### Crystals of space group Cm that contain arsenic compared by Young's modulus and Debye temperature

This table contains calculated values of Young's modulus and Debye temperature for 12 crystals of space group Cm that contain arsenic. All calculations were done in MACE 0.3.16 using MACE-MPA-0.

```json
[
  {"crystal": "Ga3InAs4", "Young's modulus (GPa)": 69, "elastic Debye temperature (K)": 259},
  {"crystal": "AlGaInSb2As", "Young's modulus (GPa)": 63, "elastic Debye temperature (K)": 239},
  {"crystal": "Al6Ga2As7P", "Young's modulus (GPa)": 94, "elastic Debye temperature (K)": 357},
  {"crystal": "GaB5Sb2As4", "Young's modulus (GPa)": 122, "elastic Debye temperature (K)": 379},
  {"crystal": "Ga3BAs3N", "Young's modulus (GPa)": 63, "elastic Debye temperature (K)": 272},
  {"crystal": "AlGaIn4As6", "Young's modulus (GPa)": 62, "elastic Debye temperature (K)": 238},
  {"crystal": "Al2GaAsP2", "Young's modulus (GPa)": 108, "elastic Debye temperature (K)": 421},
  {"crystal": "Al2Ga4SbAs2P3", "Young's modulus (GPa)": 93, "elastic Debye temperature (K)": 342},
  {"crystal": "Al4As2PN", "Young's modulus (GPa)": 83, "elastic Debye temperature (K)": 383},
  {"crystal": "Al4GaAs5", "Young's modulus (GPa)": 92, "elastic Debye temperature (K)": 348},
  {"crystal": "GaB5Sb3As3", "Young's modulus (GPa)": 109, "elastic Debye temperature (K)": 347},
  {"crystal": "Al2GaIn3Sb4As2", "Young's modulus (GPa)": 59, "elastic Debye temperature (K)": 227}
]
```

The Young's modulus ranges from 59 GPa for Al2GaIn3Sb4As2 to 122 GPa for GaB5Sb2As4. A higher Debye temperature usually goes together with a higher Young's modulus in this table.

One exception is Al4As2PN. Its Debye temperature is higher than that of GaB5Sb3As3 (383 K against 347 K), but its Young's modulus, 83 GPa, is lower than that of GaB5Sb3As3, 109 GPa. The same kind of exception occurs for Al2GaAsP2 and GaB5Sb2As4. Although Al2GaAsP2 has the higher Debye temperature of the two (421 K against 379 K), its Young's modulus is lower: 108 GPa against 122 GPa. The mean Young's modulus is 63 GPa for the 4 crystals that contain indium and 96 GPa for all other crystals in the table.